The table lists the densities of states near the Fermi level of 12 crystals of three elements, calculated with LDA in GPAW 26.7.0. Crystal structures were relaxed beforehand with PBEsol. Mean atomic mass is determined by the formula and was not computed.

```
crystal            DOS within 0.2 eV of the Fermi level (states/eV per atom)  mean atomic mass (u)
B3AsN2 (P3m1)                                                          0.101                  22.6
CoNiSi2 (Pmn2_1)                                                       0.326                  43.4
Al5Co4Pt (P4/mmm)                                                      0.354                  56.6
Y2Al3Cd3 (P-6m2)                                                       0.561                  74.5
ZrHf2C3 (I4/mmm)                                                       0.141                  80.7
SrPd2As2 (I4/mmm)                                                      0.384                  90.1
In2Ni2Pd (P3m1)                                                        0.539                  90.7
TaSiAs (P4/nmm)                                                        0.248                  94.7
In2CuSn (Pm)                                                           0.368                 103.0
HfPtSi2 (Pmmm)                                                         0.505                 107.4
ZrHfIn2 (P2_1/m)                                                       0.666                 124.8
TiTaW2 (F-43m)                                                         1.089                 149.1
```

TiTaW2 has the highest density of states near the Fermi level in the table (1.089 states/eV per atom), and B3AsN2 has the lowest density of states near the Fermi level (0.101 states/eV per atom). The data show a general trend of mean atomic mass rising with density of states near the Fermi level. Y2Al3Cd3 deviates from this trend: its density of states near the Fermi level (0.561 states/eV per atom) exceeds that of TaSiAs (0.248 states/eV per atom), yet its mean atomic mass (74.5 u) is lower than that of TaSiAs (94.7 u). Another exception concerns CoNiSi2 and ZrHf2C3. Although CoNiSi2 has the higher density of states near the Fermi level of the two (0.326 states/eV per atom against 0.141 states/eV per atom), the mean atomic mass of CoNiSi2 is lower (43.4 u against 80.7 u). Mean density of states near the Fermi level: 0.244 states/eV per atom for the 3 crystals that contain arsenic, 0.505 states/eV per atom for the rest.